The values in the following table are Poisson's ratio, bulk modulus and shear modulus for 14 crystals of space group Pm, all computed with PET-MAD-S 1.6 in UPET 0.3.1.

```
crystal        Poisson's ratio  bulk modulus (GPa)  shear modulus (GPa)
TiWMo2Ge8                 0.21               145.0               102.15
Y2GaBSb4                  0.24                54.1                34.08
Hf2V2Si3Ge                0.25               151.8                89.44
AlGa5As3P2N               0.26                78.8                46.07
Al4Sb2AsP                 0.26                60.3                34.94
Ba7CaPb16                 0.27                22.4                11.89
Y2ScAl2In3N8              0.28               191.4                99.69
Bi4SeS3I4                 0.28                14.7                 7.40
Si5SnN8                   0.29               190.2                95.11
Cd3Sn2PbS6                0.29                48.6                23.85
In8Sb3As5                 0.31                50.0                22.25
Nb3Ga3N8                  0.31               119.3                50.71
Pd3PtGe4                  0.32               123.1                50.68
ZnCd2HgTe2Se2             0.34                44.3                15.88
```

There is a tendency for bulk modulus and shear modulus to go up together, with some exceptions. Si5SnN8 and TiWMo2Ge8 go against this tendency. Si5SnN8 has the higher bulk modulus (190.2 GPa against 145.0 GPa), yet its shear modulus is lower (95.11 GPa against 102.15 GPa). The shear modulus is highest for TiWMo2Ge8, with 102.15 GPa, and lowest for Bi4SeS3I4, with 7.40 GPa. Averaged over the 3 crystals that contain germanium, the shear modulus is 80.76 GPa. For the rest it is 40.17 GPa.